### Table of effective hole mass and minimum direct gap for crystals of space group Fm-3m

For 6 crystals of space group Fm-3m, the table lists effective hole mass and minimum direct gap as calculated at the PBE level in PySCF. The geometries come from a prior relaxation with PBEsol. Unlike the other columns, the mean atomic mass is fixed by the formula.

```
crystal,hole mass (mₑ),minimum direct gap (eV),mean atomic mass (u)
Li3P,0.401,3.35,12.95
Li3As,0.339,2.46,23.94
Li3Sb,0.273,2.45,35.65
LuAl2BiO6,0.918,2.32,53.39
LuScAl2O6,0.678,1.77,36.99
Cs2GePbI6,0.064,0.70,130.71
```

Of all entries, Li3P shows the largest minimum direct gap (3.35 eV) and Cs2GePbI6 the smallest (0.70 eV). I see a general tendency for the mean atomic mass to decrease as the minimum direct gap increases. The tendency does not hold for LuAl2BiO6 and LuScAl2O6. Although LuAl2BiO6 has the larger minimum direct gap, 2.32 eV compared with 1.77 eV, its mean atomic mass of 53.39 u is higher than the 36.99 u of LuScAl2O6. Replacing one element by the next in its group lowers the minimum direct gap at every step (Li3P 3.35 eV, Li3As 2.46 eV, Li3Sb 2.45 eV). Among the 3 entries that contain lithium, the minimum direct gap averages 2.75 eV. The remaining crystals average 1.60 eV.

Whether all of these crystals can be made is not something these calculations show. Some of them exist only on paper.